### Calculated bulk modulus and density of states near the Fermi level of crystals of two elements

The table below gives the bulk modulus and density of states near the Fermi level of 11 crystals of two elements. All values were calculated with PBEsol in GPAW.

```
crystal    structure  bulk modulus (GPa)  DOS within 0.2 eV of the Fermi level (states/eV per atom)
SrMg       CsCl type                  21                                                      0.883
ZnRe       CsCl type                 247                                                      0.816
ScPt3     Cu3Au type                 225                                                      0.675
WSi             Cmmm                 235                                                      0.580
PdSe       rock salt                 130                                                      0.573
CaCd3     Cu3Au type                  46                                                      0.565
MgAl2    cubic Laves                  65                                                      0.364
Al6Ag            R-3                  88                                                      0.359
Pd3Pb     Cu3Au type                 160                                                      0.331
ZrZn       CsCl type                 119                                                      0.278
GeTe       NiAs type                  54                                                      0.161
```

Knowing the density of states near the Fermi level of a crystal in this table tells little about its bulk modulus.